### Crystals of the CdI2 type: minimum direct gaps

The table lists the minimum direct gaps of 7 crystals of the CdI2 type, calculated with PBE in Quantum ESPRESSO. Before the calculations, each structure was relaxed using PBE+D3(BJ). The column for mean atomic mass comes from the formula, not from the calculations.

| crystal | minimum direct gap (eV) | mean atomic mass (u) |
|---|---|---|
| MgCl2 | 5.573 | 31.74 |
| MgBr2 | 4.384 | 61.37 |
| SiS2 | 1.976 | 30.74 |
| HfS2 | 1.842 | 80.87 |
| SnS2 | 1.654 | 60.94 |
| HfSe2 | 1.397 | 112.14 |
| SnSe2 | 0.745 | 92.22 |

MgCl2 has the largest minimum direct gap in the table, 5.573 eV, and SnSe2 has the smallest minimum direct gap, 0.745 eV. Compared pair by pair, the crystal whose mean atomic mass is higher usually has the smaller minimum direct gap. The tendency does not hold for MgCl2 and SiS2. Although MgCl2 has a higher mean atomic mass (31.74 u against 30.74 u), its minimum direct gap of 5.573 eV is larger than the 1.976 eV of SiS2. MgBr2 and SnS2 share almost the same mean atomic mass (61.37 u and 60.94 u). The minimum direct gap still differs clearly, 4.384 eV for MgBr2 against 1.654 eV for SnS2.